# Lattice parameter c, elastic constant C44 and formation energy of crystals of space group I-4 that contain nitrogen

Calculations with PET-OMAD-S+D3(BJ) in UPET gave the lattice parameter c, elastic constant C44 and formation energy of 6 crystals of space group I-4 that contain nitrogen, which are listed in the table.

\begin{tabular}{lrrr}
\hline
crystal & c (Å) & C44 (GPa) & formation energy (eV/atom) \\
\hline
AlAgSi2N4 & 8.364 & 112.36 & -0.9683 \\
Mg2SiSnN4 & 8.764 & 113.05 & -0.9354 \\
NaAlSi2N4 & 7.914 & 125.88 & -1.1739 \\
AlCuSi2N4 & 8.302 & 144.92 & -1.1145 \\
SiGe5N8 & 6.667 & 152.91 & -0.4081 \\
LiAlSi2N4 & 8.132 & 178.29 & -1.3977 \\
\hline
\end{tabular}

- Where the elastic constant C44 was higher, the lattice parameter c was mostly smaller.
- Not every pair followed it. Mg2SiSnN4 had a higher elastic constant C44 than AlAgSi2N4 (113.05 GPa against 112.36 GPa), but a lattice parameter c of 8.764 Å, which was larger than the 8.364 Å of AlAgSi2N4.
- Of all entries, LiAlSi2N4 had the highest elastic constant C44, at 178.29 GPa, and AlAgSi2N4 the lowest, at 112.36 GPa.